Here are 12 crystals that contain sulfur, each with its mean nearest-neighbour distance and formation energy as calculated by rev-vdW-DF2. The calculations were run in VASP.

```json
[
  {"crystal": "Pt4Se5S3 (P3m1)", "mean nearest-neighbour distance (Å)": 2.481, "formation energy (eV/atom)": -0.400},
  {"crystal": "Ge8TeSe3S4 (Cm)", "mean nearest-neighbour distance (Å)": 2.497, "formation energy (eV/atom)": -0.282},
  {"crystal": "HfTeS (C2/m)", "mean nearest-neighbour distance (Å)": 2.654, "formation energy (eV/atom)": -1.250},
  {"crystal": "GaAgSeS (R3m)", "mean nearest-neighbour distance (Å)": 2.526, "formation energy (eV/atom)": -0.134},
  {"crystal": "Pt3Se4S2 (C2/m)", "mean nearest-neighbour distance (Å)": 2.463, "formation energy (eV/atom)": -0.402},
  {"crystal": "Hf2SeS3 (Imm2)", "mean nearest-neighbour distance (Å)": 2.555, "formation energy (eV/atom)": -1.422},
  {"crystal": "Sc2Te2S (Cm)", "mean nearest-neighbour distance (Å)": 2.707, "formation energy (eV/atom)": -1.322},
  {"crystal": "GeSn3S8 (P2/m)", "mean nearest-neighbour distance (Å)": 2.532, "formation energy (eV/atom)": -0.452},
  {"crystal": "RuS4 (C2/c)", "mean nearest-neighbour distance (Å)": 2.097, "formation energy (eV/atom)": 0.061},
  {"crystal": "Cd4TeSeS2 (P4mm)", "mean nearest-neighbour distance (Å)": 2.700, "formation energy (eV/atom)": -0.464},
  {"crystal": "Pt4TeSe4S3 (Pm)", "mean nearest-neighbour distance (Å)": 2.388, "formation energy (eV/atom)": -0.188},
  {"crystal": "Re2Te2SeS (P3m1)", "mean nearest-neighbour distance (Å)": 2.553, "formation energy (eV/atom)": 0.007}
]
```

The highest formation energy belongs to RuS4 (0.061 eV/atom), while Hf2SeS3 has the lowest (−1.422 eV/atom). The mean nearest-neighbour distance and the formation energy are broadly linked in an inverse way, in that crystals with a larger mean nearest-neighbour distance mostly show a lower formation energy. The tendency does not hold everywhere. Compared with Pt3Se4S2, Re2Te2SeS has a larger mean nearest-neighbour distance (2.553 Å against 2.463 Å) but a higher formation energy (0.007 eV/atom against −0.402 eV/atom). Sc2Te2S and Cd4TeSeS2 are a near match in mean nearest-neighbour distance (2.707 Å and 2.700 Å) but not in formation energy, which is −1.322 eV/atom for Sc2Te2S and −0.464 eV/atom for Cd4TeSeS2.